**On the density, mean nearest-neighbour distance and net spin moment per atom of crystals that contain manganese**

For 17 crystals that contain manganese, the density, mean nearest-neighbour distance and net spin moment per atom were computed with VASP using PBEsol. The values are collected in the table below. Strictly speaking, the mean atomic mass is not an outcome of the calculations but a consequence of the composition given by the formula.

```
crystal       structure  density (g/cm³)  mean nearest-neighbour distance (Å)  mean atomic mass (u)  net moment per atom (μB)
Y2MnFePb2         P-4m2            8.641                                 2.89                   117                       1.0
CaMnFeBi2         I-4m2            8.508                                 2.80                   114                       1.0
MnCdTe2              Cm            5.531                                 2.70                   106                       0.0
MnTe               Cmcm            7.134                                 2.75                    91                       0.0
MnSb        zinc blende            5.246                                 2.63                    88                       2.0
MnCoSn         P6_3/mmc            9.184                                 2.53                    78                       1.1
MnCoPd             I4mm            9.749                                 2.45                    73                       0.0
Mn2Zn2SbAs         P4mm            7.810                                 2.57                    73                       0.0
MnTeO             I-4m2            5.821                                 2.16                    66                       0.0
MnFeCo5Ni        P4/mmm            9.284                                 2.44                    58                       1.3
Mn3Fe3SbP2          P-6            7.770                                 2.32                    57                       1.4
Mn8Cr            I4/mmm            8.590                                 2.38                    55                       0.6
NbMnP2            P-3m1            6.280                                 2.36                    52                       0.4
Sr4MnCuO6          C2/m            5.418                                 2.10                    47                       0.3
Mn4Al5Co         P4/mmm            5.525                                 2.53                    41                       0.9
CsNaMnF6          F-43m            3.546                                 2.08                    36                       0.3
V2MnO4           spinel            4.933                                 1.99                    32                       1.2
```

The net spin moment per atom gives little indication of the mean atomic mass here.